Calculations with r2SCAN+D3(BJ)+SOC in the unnamed plane-wave code gave the density of states near the Fermi level and density of the 6 crystals of two elements listed here. The column for mean atomic mass was derived from the chemical formula, not calculated.

| crystal | mean atomic mass (u) | DOS within 0.2 eV of the Fermi level (states/eV per atom) | density (g/cm³) |
|---|---|---|---|
| Ti3Si (Pmmn) | 42.92 | 0.662 | 4.7 |
| AlSb (Cmcm) | 74.37 | 0.379 | 5.1 |
| V3B2 (P4/mbm) | 34.89 | 0.326 | 6.0 |
| Nb3B2 (P4/mbm) | 60.07 | 0.266 | 8.0 |
| Mo3B2 (P4/mbm) | 61.89 | 0.458 | 9.2 |
| Ta3B2 (P4/mbm) | 112.89 | 0.245 | 15.1 |

The calculated density of states near the Fermi level was highest for Ti3Si (0.662 states/eV per atom) and lowest for Ta3B2 (0.245 states/eV per atom). As a tendency, the density of states near the Fermi level was lower for crystals with a higher density. One exception was Mo3B2: its density was higher than that of V3B2 (9.2 g/cm³ against 6.0 g/cm³), yet its density of states near the Fermi level was higher (0.458 states/eV per atom against 0.326 states/eV per atom). For V3B2 0.326 states/eV per atom, Nb3B2 0.266 states/eV per atom, Ta3B2 0.245 states/eV per atom, in which one element moved down its group, the density of states near the Fermi level went down at every step.